Crystals that contain oxygen: calculated formation energy, minimum optical phonon frequency, volume per atom and maximum zone-centre phonon frequency without LO shift

For 9 crystals that contain oxygen, the formation energy, minimum optical phonon frequency, volume per atom and maximum zone-centre phonon frequency without LO shift listed here were calculated with MACE-MPA-0, using MACE 0.3.16.

| crystal | formation energy (eV/atom) | min. optical phonon at Γ (cm⁻¹) | volume per atom (Å³) | max. phonon at Γ, no LO shift (cm⁻¹) |
|---|---|---|---|---|
| SiGe2SnO8 (Cmmm) | -1.99 | 161 | 9.9 | 817 |
| NbAlO4 (I4_1/a) | -2.84 | 157 | 10.1 | 747 |
| MgTiO3 (C2/c) | -3.03 | 81 | 12.9 | 851 |
| TaRuPb2O6 (P4/mmm) | -1.76 | -64 | 13.4 | 664 |
| GaBiO3 (Cm) | -1.70 | 74 | 13.8 | 582 |
| BaNb6O16 (Amm2) | -2.78 | -267 | 13.8 | 830 |
| Au2SeO2 (I4/mmm) | 0.34 | -189 | 13.9 | 456 |
| Ca2TaSbO6 (P4/mmm) | -2.44 | -173 | 14.2 | 680 |
| Mg2GeSe2O2 (Cm) | -1.47 | 20 | 21.1 | 695 |

The volume per atom ranges from 9.9 Å³ for SiGe2SnO8 to 21.1 Å³ for Mg2GeSe2O2. As a rule, the volume per atom tends to be smaller where the minimum optical phonon frequency is higher. Against this tendency, Mg2GeSe2O2 has a higher minimum optical phonon frequency than BaNb6O16 (20 cm⁻¹ against -267 cm⁻¹) but a larger volume per atom (21.1 Å³ against 13.8 Å³).

A negative phonon frequency in the table should be read as an imaginary one. It follows that a structure showing such a frequency is not stable in its present form.